The table lists the effective hole mass and effective electron mass of 8 sheets that contain bromine, all calculated with PBE+D3(BJ) in GPAW 26.7.0.

```
crystal            form  hole mass (mₑ)  electron mass (mₑ)
Bi2I3Br3       2 layers           1.661               0.424
Sb2IBrO2       2 layers           0.470               0.225
GaAgBr4        2 layers           0.959               0.510
AgSbBr4        2 layers           1.360               0.432
ZrBrN      single layer           0.498               0.318
AuBr       single layer           0.802               1.664
ScNbBr2N2  single layer           0.288               0.190
Zn2PBr     single layer           0.178               0.243
```

Among these crystals, AuBr has the largest effective electron mass, at 1.664 mₑ, while ScNbBr2N2 has the smallest, at 0.190 mₑ. Crystals with a larger effective hole mass mostly have a larger effective electron mass as well. With an effective hole mass of 1.661 mₑ, Bi2I3Br3 exceeds AuBr (0.802 mₑ) in this respect, yet the effective electron mass of Bi2I3Br3, 0.424 mₑ, is smaller than that of AuBr, 1.664 mₑ.